Table of degree of spin polarisation near the Fermi level and c-axis Drude plasma energy for crystals of space group R-3m

I computed the degree of spin polarisation near the Fermi level and c-axis Drude plasma energy of 7 crystals of space group R-3m at the PBE level with VASP 6.6.1, and the table below summarizes the values.

| crystal | degree of spin polarisation (%) | c-axis Drude plasma energy (eV) |
|---|---|---|
| TiAl2Co | 23.6 | 4.127 |
| Co2PtRh | 54.6 | 4.808 |
| HfCrC2 | 58.3 | 4.651 |
| Co2NiRh | 60.6 | 5.548 |
| FeNi2Pt | 65.7 | 4.853 |
| FeCo2Ni | 69.9 | 5.579 |
| Ni2PdPt | 73.2 | 5.773 |

As a rule, though with some exceptions, I find a higher degree of spin polarisation near the Fermi level for crystals whose c-axis Drude plasma energy is higher. For Co2PtRh and HfCrC2, the trend is reversed: Co2PtRh has the higher c-axis Drude plasma energy of the two (4.808 eV and 4.651 eV), but the degree of spin polarisation near the Fermi level of Co2PtRh (54.6 %) is lower than that of HfCrC2 (58.3 %). Of the crystals in the table, Ni2PdPt has the highest degree of spin polarisation near the Fermi level (73.2 %) and TiAl2Co the lowest (23.6 %).